## Computed densities of states near the Fermi level in crystals that contain tellurium

For this exercise I calculated the densities of states near the Fermi level of 18 crystals that contain tellurium with LDA, running GPAW, and collected the results in the table below. All calculations start from structures relaxed with another method, r2SCAN+rVV10. I did not calculate the mean atomic mass. It comes directly from the chemical formula.

\begin{tabular}{lrr}
\hline
crystal & DOS within 0.2 eV of the Fermi level (states/eV per atom) & mean atomic mass (u) \\
\hline
MnTeS (P-6m2) & 0.90 & 72 \\
V2TeI2O (P4mm) & 0.92 & 83 \\
MgSnTeSe (P-6m2) & 0.54 & 87 \\
Cd4TeSeS2 (P4mm) & 0.14 & 90 \\
ScGaGe2Te5 (P3m1) & 0.37 & 100 \\
ZrMoTe2Se2 (Pm) & 0.57 & 100 \\
GeTe (Cmcm) & 0.25 & 100 \\
Cd4Te2SeS (Pm) & 0.29 & 102 \\
GaGeTe3 (P-31m) & 0.13 & 105 \\
CdSnTeSe (Pm) & 0.20 & 109 \\
InGe2SbTe5 (P3m1) & 0.32 & 113 \\
PdMoTe4 (P2/m) & 0.75 & 119 \\
MoSnTe4 (P2/m) & 0.67 & 121 \\
MoSnTe4 (P3m1) & 0.65 & 121 \\
TlGeTe3 (P-31m) & 0.45 & 132 \\
PtMoTe4 (P2/m) & 0.68 & 134 \\
PtMoTe4 (P-6m2) & 0.48 & 134 \\
PtWTe4 (P2/m) & 0.59 & 148 \\
\hline
\end{tabular}

I find no clear connection between mean atomic mass and density of states near the Fermi level among these crystals. A mean density of states near the Fermi level of 0.21 states/eV per atom holds for the 3 crystals that contain cadmium, and one of 0.55 states/eV per atom for all others. The density of states near the Fermi level ranges from 0.13 states/eV per atom for GaGeTe3 up to 0.92 states/eV per atom for V2TeI2O.